**Shear modulus, formation energy and Debye temperature in crystals of two elements**

Using the unnamed code and the PBEsol method, we computed the shear modulus, formation energy and Debye temperature for 10 crystals of two elements, and the table gathers them in one place.

| crystal | structure | shear modulus (GPa) | formation energy (eV/atom) | elastic Debye temperature (K) |
|---|---|---|---|---|
| Si3N4 | P6_3/m | 117.9 | -1.22 | 924.6 |
| TaIr3 | Cu3Au type | 226.7 | -0.69 | 438.2 |
| MoP2 | Cmc2_1 | 135.9 | -0.64 | 639.9 |
| PbTe | rock salt | 27.3 | -0.37 | 185.8 |
| HfFe2 | cubic Laves | 87.9 | -0.37 | 379.7 |
| Rh2W | Cmcm | 156.6 | -0.24 | 439.8 |
| ThPb | R-3m | 33.0 | -0.23 | 175.4 |
| MoC | WC type | 259.7 | -0.23 | 824.9 |
| Ni2Mo | Immm | 107.2 | -0.11 | 479.8 |
| BaLi5 | P6/mmm | 4.6 | 0.02 | 181.6 |

The highest Debye temperature belongs to Si3N4 (924.6 K), while ThPb has the lowest (175.4 K). As a rule of thumb, the shear modulus follows the Debye temperature here. A crystal whose Debye temperature is higher mostly has a shear modulus that is higher. The tendency does not hold everywhere. Compared with TaIr3, Si3N4 has a higher Debye temperature (924.6 K against 438.2 K) but a lower shear modulus (117.9 GPa against 226.7 GPa).